What follows is a table of defect formation energy, maximum shift of a host atom and outward shift of the neighbours for 14 indium vacancies, computed with VASP at the PBEsol level.

| crystal | crystal structure | defect | defect formation energy (eV) | max. shift of a host atom (Å) | mean outward shift of neighbours (Å) |
|---|---|---|---|---|---|
| In3SbAs2 | Cm | In vacancy (site 1 of 6), cell of 23 atoms | 2.1 | 2.20 | -0.6 |
| Zr4AlInN2 | P-6m2 | In vacancy, −2% biaxial strain in the (0001) plane, cell of 31 atoms | 2.8 | 0.04 | 0.0 |
| GaIn2Sb3 | P3m1 | In vacancy (site 2 of 2), cell of 23 atoms | 2.0 | 0.53 | -0.5 |
| Al3In2As5 | Imm2 | In vacancy, cell of 29 atoms | 3.4 | 0.49 | -0.4 |
| In7Bi | P-6m2 | In vacancy (site 1 of 3), cell of 23 atoms | 0.4 | 0.19 | -0.1 |
| In2SbP | P3m1 | In vacancy (next to 1 P and 3 Sb), cell of 35 atoms | 1.6 | 0.60 | -0.5 |
| Al2In3As2P3 | Cm | In vacancy (site 1 of 3), cell of 29 atoms | 3.7 | 0.49 | -0.4 |
| In2Ni | antifluorite | In vacancy, cell of 23 atoms | 1.8 | 0.11 | 0.1 |
| LiInAg2 | Heusler | In vacancy, cell of 31 atoms | 1.6 | 0.22 | -0.2 |
| Sc3InN4 | R-3m | In vacancy, cell of 31 atoms | 4.9 | 0.10 | 0.1 |
| AlInO3 | P6_3/mmc | In vacancy, cell of 29 atoms | 8.8 | 0.23 | 0.2 |
| Al3InP4 | P-43m | In vacancy, cell of 31 atoms | 4.4 | 0.18 | -0.2 |
| InN | I4/mmm | In vacancy, −2.4% biaxial strain in the (001) plane, cell of 31 atoms | 3.8 | 0.19 | 0.1 |
| In2SbAs | R3m | In vacancy (next to 3 As and 1 Sb), cell of 31 atoms | 2.7 | 0.87 | -0.4 |

The maximum shift of a host atom ranges from 0.04 Å for the In vacancy in Zr4AlInN2 up to 2.20 Å for the In vacancy in In3SbAs2. In general, the outward shift of the neighbours runs against the maximum shift of a host atom: where the maximum shift of a host atom is larger, the outward shift of the neighbours is usually smaller. Set against the In vacancy in Zr4AlInN2, the In vacancy in AlInO3 breaks the pattern: with 0.23 Å its maximum shift of a host atom is larger than the 0.04 Å of the In vacancy in Zr4AlInN2, but with 0.2 Å its outward shift of the neighbours is larger than the 0.0 Å of the In vacancy in Zr4AlInN2. The same kind of departure appears when the In vacancy in In2SbAs is compared with the In vacancy in GaIn2Sb3. The maximum shift of a host atom of the In vacancy in In2SbAs is larger, at 0.87 Å versus 0.53 Å, while its outward shift of the neighbours is larger, at -0.4 Å versus -0.5 Å. Taken together, the 4 crystals in the table that contain antimony reach a mean maximum shift of a host atom of 1.05 Å, while the others average 0.22 Å. Every defect is treated as neutral, and its energy is given for the exchange of atoms with the pure elements.